The table below lists elastic constant C11, volume per atom and bulk modulus for 8 crystals that contain arsenic, calculated with MACE-MPA-0+D3(BJ) in MACE.

| crystal | C11 (GPa) | volume per atom (Å³) | bulk modulus (GPa) |
|---|---|---|---|
| BAs (wurtzite) | 274.52 | 13.8 | 172.93 |
| Li2TaAsO6 (R3) | 243.37 | 10.4 | 89.76 |
| Al6SbAs5 (P3m1) | 135.62 | 23.6 | 84.18 |
| GaAlAs2 (P3m1) | 130.14 | 22.9 | 82.37 |
| In6SbAs2P3 (P3m1) | 96.46 | 28.1 | 60.48 |
| Ga4In3Sb4As3 (R3m) | 87.81 | 28.7 | 52.48 |
| In4SbAs2P (P3m1) | 81.99 | 29.4 | 55.57 |
| In4SbAsP2 (P-42m) | 77.72 | 28.6 | 59.79 |

Of all entries, BAs shows the highest elastic constant C11 (274.52 GPa) and In4SbAsP2 the lowest (77.72 GPa). There is a tendency for bulk modulus and elastic constant C11 to go up together, with some exceptions. The tendency does not hold for In4SbAsP2 and Ga4In3Sb4As3. Although In4SbAsP2 has the higher bulk modulus, 59.79 GPa compared with 52.48 GPa, its elastic constant C11 of 77.72 GPa is lower than the 87.81 GPa of Ga4In3Sb4As3.

Calculations of this kind do not show whether all of these crystals can be made. Some of them exist only on paper.